The table below lists the calculated density, lattice parameter a and density of states near the Fermi level of 9 crystals with the half-Heusler structure, obtained with r2SCAN in VASP. Only the mean atomic mass was obtained without calculation, simply from the formula.

<table>
<tr><th>crystal</th><th>density (g/cm³)</th><th>a (Å)</th><th>DOS within 0.2 eV of the Fermi level (states/eV per atom)</th><th>mean atomic mass (u)</th></tr>
<tr><td>RuWSi</td><td>10.8</td><td>5.7810</td><td>0.1</td><td>104.33</td></tr>
<tr><td>NaScSn</td><td>4.0</td><td>6.7440</td><td>0.2</td><td>62.22</td></tr>
<tr><td>InNiSb</td><td>8.1</td><td>6.2229</td><td>0.3</td><td>98.42</td></tr>
<tr><td>InCdGe</td><td>6.6</td><td>6.6993</td><td>0.5</td><td>99.95</td></tr>
<tr><td>InAuSn</td><td>9.8</td><td>6.6312</td><td>0.3</td><td>143.50</td></tr>
<tr><td>NiIrSi</td><td>11.1</td><td>5.5061</td><td>0.8</td><td>93.00</td></tr>
<tr><td>AlCuIr</td><td>10.4</td><td>5.6506</td><td>0.4</td><td>94.25</td></tr>
<tr><td>LuPtBi</td><td>13.2</td><td>6.6278</td><td>0.0</td><td>193.01</td></tr>
<tr><td>InIrAs</td><td>10.7</td><td>6.1878</td><td>0.5</td><td>127.32</td></tr>
</table>

The lattice parameter a ranges from 5.5061 Å for NiIrSi up to 6.7440 Å for NaScSn. As a rule, though not without exceptions, a higher density goes with a smaller lattice parameter a in this table. Compare LuPtBi with AlCuIr. With 13.2 g/cm³ against 10.4 g/cm³, LuPtBi has the higher density, and still its lattice parameter a is larger: 6.6278 Å against 5.6506 Å. Averaged over the 3 crystals that contain iridium, the lattice parameter a comes to 5.7815 Å, compared with 6.4510 Å for the rest.